### Crystals that contain nitrogen: density of states near the Fermi level and mean nearest-neighbour distance

The table below lists density of states near the Fermi level and mean nearest-neighbour distance for 13 crystals that contain nitrogen, calculated with PBE in Quantum ESPRESSO 7.5.

\begin{tabular}{lrrr}
\hline
crystal & structure & DOS within 0.2 eV of the Fermi level (states/eV per atom) & mean nearest-neighbour distance (Å) \\
\hline
CdGeN2 & P3m1 & 0.13 & 1.9458 \\
Al2Ga2SbN3 & P3m1 & 0.14 & 2.0401 \\
Ga4AsN3 & Pmm2 & 0.09 & 2.0505 \\
HfTi4CN4 & R3m & 0.39 & 2.1510 \\
HfTi3NbN5 & R3m & 0.41 & 2.1567 \\
AlCu2IN2 & I-4m2 & 0.25 & 2.1570 \\
TiTaN2 & P4/mmm & 0.47 & 2.1620 \\
HfTi3CN3 & R3m & 0.37 & 2.1620 \\
HfTiN2 & P-6m2 & 0.28 & 2.1918 \\
Hf4N3 & I4/mmm & 0.45 & 2.2322 \\
TaNbCN & P3m1 & 0.52 & 2.2449 \\
Zr4Mo2NO & P-3m1 & 0.88 & 2.4504 \\
Hf2SeN & Pmm2 & 0.48 & 2.4512 \\
\hline
\end{tabular}

The data show that a higher density of states near the Fermi level is usually found alongside a larger mean nearest-neighbour distance. An exception is found in HfTiN2 and HfTi3NbN5: the mean nearest-neighbour distance of HfTiN2 is larger (2.1918 Å against 2.1567 Å), but its density of states near the Fermi level of 0.28 states/eV per atom is lower than the 0.41 states/eV per atom of HfTi3NbN5. AlCu2IN2 and HfTi4CN4 form a further pair that does not follow the tendency. For AlCu2IN2 the mean nearest-neighbour distance is 2.1570 Å and for HfTi4CN4 it is 2.1510 Å, so the mean nearest-neighbour distance of AlCu2IN2 is larger. The density of states near the Fermi level of AlCu2IN2, 0.25 states/eV per atom, is still lower than that of HfTi4CN4, 0.39 states/eV per atom.